Table of outward shift of the neighbours and maximum shift of a host atom for antimony vacancies in crystals that contain antimony

Table below has 11 antimony vacancies in crystals that contain antimony. Columns: outward shift of the neighbours and maximum shift of a host atom. All values calculated with LDA in VASP.

```
crystal	crystal structure	defect	mean outward shift of neighbours (Å)	max. shift of a host atom (Å)
Ga2InSbAs2	P3m1	Sb vacancy, cell of 23 atoms	-0.2	0.4
LiZnSb	P6_3mc	Sb vacancy, cell of 23 atoms	-0.1	0.5
GaInSb2	P3m1	Sb vacancy (site 1 of 6), cell of 35 atoms	-0.7	2.7
Al3Sb2As	Imm2	Sb vacancy, cell of 29 atoms	-0.3	0.7
Al5GaSb6	P3m1	Sb vacancy (site 4 of 6), cell of 47 atoms	-0.5	1.1
HgPd2Sb	Heusler	Sb vacancy, cell of 31 atoms	0.1	0.2
Sb4Te3Se3	Cm	Sb vacancy (site 3 of 4), cell of 29 atoms	-0.1	0.2
InSb	zinc blende	Sb vacancy, cell of 31 atoms	-0.4	0.4
Al6Sb2As3P	Pmm2	Sb vacancy (site 1 of 2), cell of 23 atoms	-0.3	0.5
In6Sb2As3P	Pmm2	Sb vacancy (site 2 of 2), cell of 23 atoms	-0.3	1.0
GaAlSb2	R3m	Sb vacancy (next to 1 Al and 3 Ga), cell of 27 atoms	-0.4	0.7
```

Trend: larger maximum shift of a host atom, smaller outward shift of the neighbours. It holds for most rows, not all. One case that does not fit: the Sb vacancy in Al3Sb2As against the Sb vacancy in InSb. The maximum shift of a host atom of the Sb vacancy in Al3Sb2As is larger (0.7 Å against 0.4 Å). Its outward shift of the neighbours is larger (-0.3 Å against -0.4 Å). Mean maximum shift of a host atom for the 4 crystals that contain gallium: 1.2 Å. For the rest: 0.5 Å.